For 12 crystals that contain cobalt the degree of spin polarisation near the Fermi level, Fermi velocity and maximum atomic spin moment were computed with RPBE, using SIESTA, and the results are listed below. All structures used here come from an earlier relaxation with PBEsol.

```
crystal           degree of spin polarisation (%)  mean Fermi velocity (×10⁵ m/s)  max. spin moment of an atom (μB)
Fe2Co (Fmmm)                                   36                           4.099                              2.49
CoCuAg (P3m1)                                  64                           3.864                              1.69
Fe2CoPd (Pmmm)                                 71                           3.042                              2.80
CoNiCu (P3m1)                                  67                           3.117                              1.61
Co2RhRu (R-3m)                                 19                           3.457                              1.41
CoIr (C2/m)                                    12                           3.559                              1.12
Co2NiRh (R-3m)                                 60                           3.039                              1.80
CoNiPd (P3m1)                                  73                           3.059                              1.85
AlCoRh (P3m1)                                  39                           2.960                              1.05
MnAlFeCo (F-43m)                               96                           0.961                              2.51
Co2RhIr (R-3m)                                 17                           3.546                              1.66
CoNiRu2 (P2/m)                                 11                           3.629                              1.23
```

Crystals with a higher degree of spin polarisation near the Fermi level tend to have a larger maximum atomic spin moment as well, though this is a tendency rather than a strict rule. CoNiCu goes against this. Its degree of spin polarisation near the Fermi level is higher than that of Fe2Co (67 % against 36 %), yet its maximum atomic spin moment is smaller (1.61 μB against 2.49 μB). Likewise, AlCoRh has a higher degree of spin polarisation near the Fermi level than Co2RhIr (39 % and 17 %), while the maximum atomic spin moment of AlCoRh, 1.05 μB, is smaller than the 1.66 μB found for Co2RhIr. Splitting the table helps here: the 3 crystals that contain iron average 68 % in degree of spin polarisation near the Fermi level, the others 40 %. At the top end of the degree of spin polarisation near the Fermi level column sits MnAlFeCo with 96 %. At the bottom end sits CoNiRu2 with 11 %.